Calculated values of effective electron mass and mean nearest-neighbour distance are reported here for 8 crystals that contain oxygen. All calculations used SCAN as implemented in GPAW 26.7.0.

```
crystal                    electron mass (mₑ)  mean nearest-neighbour distance (Å)
SrHfO3 (cubic perovskite)               0.484                               2.2250
BaTaNO2 (P4/mmm)                        0.382                               2.2197
HfSiGePbO8 (P-1)                        0.352                               1.8700
TiSiO4 (Cmmm)                           0.914                               1.8232
KAsCO (R3m)                             0.690                               1.7473
Si2Sn2SO7 (Cm)                          0.331                               1.7330
KPO3 (R3m)                              0.634                               1.7302
SnSiO4 (F-43m)                          0.501                               1.6620
```

The largest mean nearest-neighbour distance in the table belongs to SrHfO3 (2.2250 Å), the smallest to SnSiO4 (1.6620 Å). Sorting the entries by effective electron mass does not produce any clear trend in mean nearest-neighbour distance.